**Summary of transverse speed of sound and Young's modulus for crystals that contain scandium**

Calculations with PBEsol, carried out in Quantum ESPRESSO, provide the transverse speed of sound and Young's modulus of the 12 crystals that contain scandium listed below.

| crystal | structure | transverse speed of sound (km/s) | Young's modulus (GPa) |
|---|---|---|---|
| Sc3AlN4 | Cmmm | 6.11 | 388 |
| Sc4CN3 | Pm-3m | 5.76 | 342 |
| ScZrN2 | P4/mmm | 5.49 | 433 |
| YScN2 | P4/nmm | 5.15 | 333 |
| ScAl2InN4 | P4mm | 5.15 | 352 |
| Y2ScAlN4 | R-3m | 4.67 | 289 |
| ScHfCo4Si4 | Cmmm | 3.86 | 273 |
| Sc2AlInN4 | P3m1 | 3.35 | 134 |
| Sc2ZnCd | Heusler | 2.65 | 103 |
| Sc2NiPd | Heusler | 2.63 | 120 |
| ScRhSe | half-Heusler | 2.41 | 110 |
| ScAuO2 | P6_3/mmc | 2.28 | 119 |

The data indicate that Young's modulus and transverse speed of sound tend to increase together. A higher Young's modulus is mostly accompanied by a higher transverse speed of sound. This does not hold for ScAuO2 and Sc2ZnCd. The Young's modulus is 119 GPa for ScAuO2 and 103 GPa for Sc2ZnCd, whereas the transverse speed of sound is 2.28 km/s for ScAuO2 and 2.65 km/s for Sc2ZnCd, so that the transverse speed of sound of ScAuO2 is lower. The 7 crystals that contain nitrogen have a mean Young's modulus of 324 GPa, compared with 145 GPa for the remaining crystals.